Calculations with HSE06@PBE in GPAW 26.7.0 supply the minimum direct gaps of 12 crystals of space group P4_2/mnm, and the table collects the results. It should be kept in mind that the geometries come from a prior relaxation with r2SCAN. The mean atomic mass given in the table is not a result of the calculations but follows directly from the chemical formula.

```
crystal,mean atomic mass (u),minimum direct gap (eV)
BeO,13,9.10
HfO2,70,5.82
ZrO2,41,5.58
MgO,20,5.12
BeS,21,4.96
BeSe,44,4.27
ZnS,49,3.45
K2Zn6O7,39,2.57
Ga3Ru,78,1.25
In3Ru,111,1.12
CdO,64,0.99
Tl3Ru,179,0.72
```

Of all the crystals in the table, BeO has the largest minimum direct gap, at 9.10 eV, whereas Tl3Ru has the smallest minimum direct gap, at 0.72 eV. If we order the crystals by minimum direct gap, we see that those with a larger minimum direct gap mostly have a lower mean atomic mass, though not in every case. HfO2 and K2Zn6O7 run against this tendency. HfO2 has the larger minimum direct gap (5.82 eV against 2.57 eV), while its mean atomic mass of 70 u is higher than the 39 u of K2Zn6O7. The 3 crystals that contain ruthenium have a mean minimum direct gap of 1.03 eV, compared with 4.65 eV for the remaining ones. Along Ga3Ru 1.25 eV, In3Ru 1.12 eV, Tl3Ru 0.72 eV, where only one element changes down its group, the minimum direct gap decreases from each crystal to the next.